For 12 crystals that contain antimony, the table reports formation energy and volume per atom as obtained from calculations with LDA. These calculations were carried out in Quantum ESPRESSO 7.5.

<table>
<tr><th>crystal</th><th>structure</th><th>formation energy (eV/atom)</th><th>volume per atom (Å³)</th></tr>
<tr><td>Cs2LiSbCl6</td><td>P4/mmm</td><td>-1.7085</td><td>27.5</td></tr>
<tr><td>Cs2LiSbBr6</td><td>P4/mmm</td><td>-1.5488</td><td>32.1</td></tr>
<tr><td>La4SbAs3</td><td>Pm-3m</td><td>-1.4380</td><td>29.2</td></tr>
<tr><td>NaSbTe2</td><td>R-3m</td><td>-0.4381</td><td>29.8</td></tr>
<tr><td>Ga5InSbN5</td><td>P3m1</td><td>-0.4250</td><td>14.1</td></tr>
<tr><td>MgCuSb</td><td>half-Heusler</td><td>-0.3060</td><td>18.8</td></tr>
<tr><td>Al5GaSb3P3</td><td>Cm</td><td>-0.2642</td><td>23.9</td></tr>
<tr><td>Ga5InSbP5</td><td>P3m1</td><td>-0.2636</td><td>21.7</td></tr>
<tr><td>Sb2Te3</td><td>R-3m</td><td>-0.1171</td><td>30.7</td></tr>
<tr><td>Al3In3Sb5P</td><td>P3m1</td><td>-0.1024</td><td>29.4</td></tr>
<tr><td>AlGaInSb3</td><td>P3m1</td><td>-0.1022</td><td>29.8</td></tr>
<tr><td>HgSb3</td><td>Cu3Au type</td><td>0.2362</td><td>25.2</td></tr>
</table>

No systematic trend links the volume per atom to the formation energy in this set. Of the crystals listed, Cs2LiSbBr6 has the largest volume per atom, at 32.1 Å³. The smallest volume per atom belongs to Ga5InSbN5, at 14.1 Å³.